### Computed distance to the site's neighbours and maximum atomic spin moment, point defects in crystals that contain germanium

The distance to the site's neighbours and maximum atomic spin moment shown here were calculated for 6 point defects in crystals that contain germanium with the unnamed code at the LDA level.

| crystal | crystal structure | defect | mean distance to neighbours (Å) | max. spin moment of an atom (μB) |
|---|---|---|---|---|
| ZrGeO4 | F222 | 5% P, +1.5% biaxial strain in the (110) plane | 2.47 | 0.10 |
| SiGe2Sn | P3m1 | V-doped, +2% biaxial strain in the (0001) plane, cell of 36 atoms | 2.41 | 1.04 |
| ZnCu2GeSe4 | I-4 | 25% Mn | 2.39 | 3.49 |
| GeP | – | Si-doped, sheet, cell of 36 atoms | 2.35 | 0.18 |
| SiGe3 | C2/m | Mn-doped, cell of 48 atoms | 2.34 | 2.65 |
| ZrSiGe2O8 | C2/m | Bi-doped, cell of 48 atoms | 2.15 | 0.14 |

Compared crystal by crystal, distance to the site's neighbours and maximum atomic spin moment follow no recognizable pattern.